Crystals that contain phosphorus: minimum optical phonon frequency and maximum zone-centre phonon frequency without LO shift from calculation

We calculated the minimum optical phonon frequency and maximum zone-centre phonon frequency without LO shift of 6 crystals that contain phosphorus using HISS as implemented in the unnamed code. The table below collects the values.

| crystal | structure | min. optical phonon at Γ (cm⁻¹) | max. phonon at Γ, no LO shift (cm⁻¹) |
|---|---|---|---|
| CaCuP | P6_3/mmc | 103.34 | 298.27 |
| Ag3P | ReO3 type | −37.19 | 358.56 |
| CdGeP2 | I-42d | 72.94 | 411.52 |
| MoP | P6_3/mmc | 125.99 | 478.55 |
| Sr2NiCuP2 | P-6m2 | 95.67 | 287.97 |
| GePbP2 | I-42d | 48.96 | 405.02 |

There was no obvious pattern connecting the minimum optical phonon frequency to the maximum zone-centre phonon frequency without LO shift in this set.

The phonon table followed the usual practice of writing imaginary frequencies as negative numbers. Wherever one appeared, it indicated that the structure was not stable in this form.